**Calculated work function and density of states near the Fermi level of films that contain indium**

The following table gathers 7 films that contain indium. For each of them, the work function and density of states near the Fermi level were obtained by calculation with PBE+D3 in GPAW. The crystal structures had been relaxed beforehand with another method, PBEsol.

| crystal | crystal structure | film | work function (eV) | DOS within 0.2 eV of the Fermi level (states/eV per atom) |
|---|---|---|---|---|
| Ga2InSb2As(100) | I-4m2 | 8.3 Å | 4.3 | 0.45 |
| In2AgAuO4(11-20) | P-6m2 | 8.2 Å | 4.5 | 0.09 |
| LiInCuAu(110) | F-43m | 8.8 Å | 3.7 | 0.38 |
| In2Cd(001) | C2/m | 22.8 Å | 4.0 | 0.44 |
| GaIn2Sb2N(100) | I-4m2 | 8.2 Å | 4.0 | 0.17 |
| Li5Al9In6(111) | – | 12 Å, In at the surface | 3.8 | 0.38 |
| MgIn2Sb(010) | Cm | 10.3 Å | 4.1 | 0.41 |

The largest work function in the table belongs to In2AgAuO4(11-20) (4.5 eV), the smallest to LiInCuAu(110) (3.7 eV). In this set of crystals, knowing the density of states near the Fermi level tells us little about the work function. The two show no clear connection.